Using UPET and PET-OMat-S, we calculated the Poisson's ratio and maximum zone-centre phonon frequency without LO shift for 12 crystals that contain silicon, and the table shows the results. One property here is not a result of the calculations at all: the mean atomic mass follows from the formula alone.

```
crystal,structure,mean atomic mass (u),Poisson's ratio,"max. phonon at Γ, no LO shift (cm⁻¹)"
Si3Ge3N8,C2,30,0.253,893
WSi3O8,C2/m,33,0.257,890
Si2SnC3,P3m1,35,0.193,835
MgCu2SiS4,I-42m,38,0.327,486
TiCo2MoSi2,Pmc2_1,53,0.267,460
WMoSi4,P2_1/m,65,0.194,428
TiCo2NiSi2,Pmc2_1,47,0.316,416
YFeNiSi2,I-4m2,52,0.234,407
Co2IrSi6,Immm,53,0.361,397
HfNiPd2Si4,Pm,70,0.359,367
Hf2Si3Ge,C2,86,0.223,335
RuWSi,half-Heusler,104,0.363,301
```

Of all the crystals here, Si3Ge3N8 has the highest maximum zone-centre phonon frequency without LO shift (893 cm⁻¹) and RuWSi the lowest (301 cm⁻¹). There is a clear tendency here for a higher mean atomic mass to come with a lower maximum zone-centre phonon frequency without LO shift. TiCo2MoSi2 and TiCo2NiSi2 go against this trend. TiCo2MoSi2 has the higher mean atomic mass (53 u against 47 u), yet its maximum zone-centre phonon frequency without LO shift is higher, at 460 cm⁻¹ against 416 cm⁻¹. The comparison of WMoSi4 with YFeNiSi2 also goes against the trend. The mean atomic mass of WMoSi4 is higher (65 u versus 52 u), while its maximum zone-centre phonon frequency without LO shift (428 cm⁻¹) is higher than that of YFeNiSi2 (407 cm⁻¹).

One caution applies here. Whether every one of these crystals can be made is not something such calculations reveal, and some are known only on paper.